# Computed band gap and mean nearest-neighbour distance, single layers

This table holds band gap and mean nearest-neighbour distance of 8 single layers, all worked out by calculation in VASP with BLYP.

```
crystal       band gap (eV)  mean nearest-neighbour distance (Å)
ZrHfSn2N4Cl4           1.36                               2.3596
WMoSe3S                1.26                               2.5217
Mo2Se3S                1.22                               2.5165
WMo3Se6S2              1.24                               2.5187
W3MoSe6S2              1.31                               2.5197
HfSnN2Cl2              1.41                               2.3555
C                      0.00                               1.4289
HfSiTe                 0.00                               2.8218
```

There is no clear relation between the mean nearest-neighbour distance and the band gap in this table. At the top of the range in mean nearest-neighbour distance stands HfSiTe, with 2.8218 Å. At the bottom stands C, with 1.4289 Å.